## Calculated effective electron mass and minimum direct gap of crystals that contain strontium

Calculations with PBE in CP2K gave the effective electron mass and minimum direct gap of the 18 crystals that contain strontium in this table. The geometries come from an earlier relaxation with another method, r2SCAN. Only the mean atomic mass is taken from the formula. The calculations do not supply it.

| crystal | electron mass (mₑ) | minimum direct gap (eV) | mean atomic mass (u) |
|---|---|---|---|
| Ba2SrSi6N2O12 (P3) | 0.477 | 5.02 | 33 |
| Sr2MgGe2O7 (P-42_1m) | 0.404 | 3.88 | 38 |
| Ba3SrHf2O8 (Amm2) | 0.533 | 3.70 | 70 |
| Sr2ZrHfO6 (Fm-3m) | 0.482 | 3.51 | 54 |
| SrHfSnPbO6 (Pmmm) | 0.496 | 3.31 | 69 |
| Sr2OF2 (Cmmm) | 0.547 | 3.13 | 46 |
| Sr4Nb2O9 (P-3m1) | 0.773 | 3.10 | 45 |
| Sr2HfPbO6 (Fm-3m) | 0.331 | 2.65 | 66 |
| BaSrTi2O6 (Amm2) | 0.640 | 2.25 | 42 |
| Ba2SrTi3O9 (Pmm2) | 0.585 | 2.21 | 43 |
| Sr3HfTi2O9 (P4/mmm) | 0.622 | 2.19 | 45 |
| Sr2NbBiO6 (I4/m) | 0.552 | 2.11 | 57 |
| Sr2TiPbO6 (Fm-3m) | 0.373 | 1.98 | 53 |
| SrTiO3 (Imma) | 0.580 | 1.90 | 37 |
| BaSrTiPbO6 (Pmm2) | 0.508 | 1.78 | 58 |
| SrSn6N8 (Imm2) | 0.472 | 1.78 | 61 |
| SrAl2SnO6 (I-42m) | 0.333 | 1.06 | 36 |
| Sr2ScNbO6 (P4/mmm) | 0.427 | 0.95 | 41 |

Here the minimum direct gap does not follow the effective electron mass in any clear pattern. A near-equal effective electron mass (0.477 mₑ against 0.472 mₑ) does not give Ba2SrSi6N2O12 and SrSn6N8 a similar minimum direct gap. It is 5.02 eV for Ba2SrSi6N2O12 and 1.78 eV for SrSn6N8.